Here we gather the calculated band gap, mean nearest-neighbour distance and density of 7 crystals that contain oxygen. Every value was obtained with PBE using GPAW 26.7.0. These calculations cannot tell us whether each of the crystals can be made, and some of them have so far existed only on paper.

```
crystal             band gap (eV)  mean nearest-neighbour distance (Å)  density (g/cm³)
HfTiSi2O8 (Cmmm)            1.340                               1.8577            5.708
MnCoO2 (R-3m)               0.000                               2.1669            5.933
GePbB2O6 (R-3)              3.516                               1.5605            5.775
HfTi2O6 (P-3m1)             1.533                               2.0688            6.840
La2AlCoO6 (P4/mmm)          0.000                               2.0629            6.858
YSbO4 (P2/c)                2.567                               2.0245            5.859
SrCuOF (P4/nmm)             0.000                               2.3418            5.521
```

- The table suggests that the band gap runs against the mean nearest-neighbour distance, so that a larger mean nearest-neighbour distance generally goes along with a smaller band gap.
- HfTi2O6 and HfTiSi2O8 run against this tendency. HfTi2O6 has the larger mean nearest-neighbour distance (2.0688 Å against 1.8577 Å), while its band gap of 1.533 eV is larger than the 1.340 eV of HfTiSi2O8.
- Although HfTi2O6 and La2AlCoO6 hardly differ in mean nearest-neighbour distance (2.0688 Å and 2.0629 Å), they are clearly apart in band gap, the values being 1.533 eV for HfTi2O6 and 0.000 eV for La2AlCoO6.